**A table of effective electron mass and band gap for crystals that contain niobium**

Below you will find 13 crystals that contain niobium. Their effective electron mass and band gap were calculated with WC, and GPAW 26.7.0 was the program used. The structures used here were relaxed beforehand with a different method, PBE. The mean atomic mass in the table is not a calculated result. It follows directly from the chemical formula. With WC, calculated band gaps usually come out smaller than measured ones.

```
crystal	mean atomic mass (u)	electron mass (mₑ)	band gap (eV)
NbAlO4 (Cmc2_1)	30.65	2.5	3.1
NbInC2 (P6_3mc)	57.94	0.5	0.4
Li2NbAsO6 (R-3)	27.77	0.7	2.4
NbBiO4 (Cmmm)	60.98	0.6	1.4
Na3NbO8 (I-42m)	24.16	2.4	2.8
NbAlC2 (P6_3mc)	35.98	0.5	0.5
Cs3NbO8 (I-42m)	51.64	1.9	2.8
LiTaNbAgO6 (C2)	48.47	1.1	2.3
Li2NbSbO6 (R-3)	32.45	0.7	2.6
KNbO3 (R3m)	36.00	0.9	2.4
K2TaNbO6 (P4mm)	44.80	0.4	1.5
Li2NbAsO6 (R3)	27.77	1.1	2.8
Li2TaNbO6 (R-3)	38.37	0.6	2.7
```

As a general pattern, the band gap tends to be larger where the effective electron mass is larger. Some crystals may not follow it. Exceptions do occur, such as LiTaNbAgO6 compared with Li2TaNbO6. With 1.1 mₑ against 0.6 mₑ, LiTaNbAgO6 has the larger effective electron mass, but its band gap (2.3 eV) is smaller than that of Li2TaNbO6 (2.7 eV). Looking down the column, NbAlO4 has the largest effective electron mass in the table (2.5 mₑ), while K2TaNbO6 has the smallest (0.4 mₑ).